Table of density, maximum atomic spin moment and mean nearest-neighbour distance for crystals that contain cobalt

The calculations used RPBE as implemented in VASP. They were carried out for 13 crystals that contain cobalt. The table gives the resulting density, maximum atomic spin moment and mean nearest-neighbour distance. Mean atomic masses come from the formulas alone. No calculation was needed for them.

```
crystal             density (g/cm³)  max. spin moment of an atom (μB)  mean nearest-neighbour distance (Å)  mean atomic mass (u)
Ti2CoSi (F-43m)               5.433                               1.4                               2.6275                  45.7
Co2SiGe (Pmn2_1)              7.159                               0.4                               2.3281                  54.6
Fe2Co3Ni3 (P-4m2)             8.460                               2.8                               2.5100                  58.1
Cr2GaCo (Heusler)             7.338                               2.4                               2.5762                  58.2
Co3Cu (Cu3Au type)            8.648                               1.8                               2.5364                  60.1
Co3InN (Pm-3m)                8.678                               1.0                               2.1016                  61.1
CoCu (P4/mmm)                 8.551                               1.8                               2.4880                  61.2
CoCu3 (Cu3Au type)            8.488                               1.5                               2.5845                  62.4
Fe2Co3Pd3 (P-4m2)             9.460                               3.1                               2.6075                  76.0
Fe2Co3Pt3 (P-4m2)            13.485                               3.1                               2.6286                 109.2
CoW2Si (F-43m)               13.326                               0.9                               2.6401                 113.7
CoRe2Si (F-43m)              14.049                               1.5                               2.6029                 114.9
Co2Ni2Pt3Ru (P4mm)           14.290                               1.9                               2.6326                 115.2
```

Split the table into the 3 crystals that contain iron and the others. The mean maximum atomic spin moment is 3.0 μB in the first group. It is 1.5 μB in the second. The maximum atomic spin moment and the density show no clear relation in this table.